## Computed mean nearest-neighbour distance, density and formation energy for a set of crystals that contain selenium

The table below lists the mean nearest-neighbour distance, density and formation energy of 14 crystals that contain selenium, calculated with PBE+D3(BJ) in the unnamed code.

```
crystal     structure  mean nearest-neighbour distance (Å)  density (g/cm³)  formation energy (eV/atom)
PtSeS              C2                               2.4358              9.1                     -0.4183
W2SeS3           P3m1                               2.4295              8.3                     -0.8542
Ta2SeS3          P3m1                               2.4870              7.8                     -1.0936
TaNbWSe4S2         Cm                               2.4899              7.8                     -0.8724
PtSnSe4         P-3m1                               2.6299              7.7                     -0.3649
PtSnSe4          P3m1                               2.6233              7.5                     -0.3529
Bi3SbTe5Se         Cm                               3.0058              7.5                     -0.2206
WMoSeS3          P3m1                               2.4252              7.0                     -0.8818
InBiSe3           R3m                               2.7970              7.0                     -0.4481
BiAs3Te5Se         Cm                               2.7126              6.8                     -0.0396
TaNb5Se3O9       P31m                               2.1510              6.7                     -1.7989
Sb2Te2Se          R3m                               2.9682              6.5                     -0.1785
TaSn2Se3S3         Cm                               2.5657              5.9                     -0.5877
TiMoSe2S2       P-6m2                               2.4743              5.3                     -0.9537
```

On the whole, the formation energy tends to rise with the mean nearest-neighbour distance. Compare Ta2SeS3 with W2SeS3: the former has the larger mean nearest-neighbour distance, at 2.4870 Å against 2.4295 Å, but its formation energy of -1.0936 eV/atom is lower than the -0.8542 eV/atom of W2SeS3. TaNbWSe4S2 and PtSeS provide a further counter-example. The mean nearest-neighbour distance is larger for TaNbWSe4S2 than for PtSeS, at 2.4899 Å and 2.4358 Å respectively, whereas the formation energy of TaNbWSe4S2 (-0.8724 eV/atom) is lower than that of PtSeS (-0.4183 eV/atom). In terms of mean nearest-neighbour distance, the extremes are Bi3SbTe5Se (3.0058 Å) and TaNb5Se3O9 (2.1510 Å).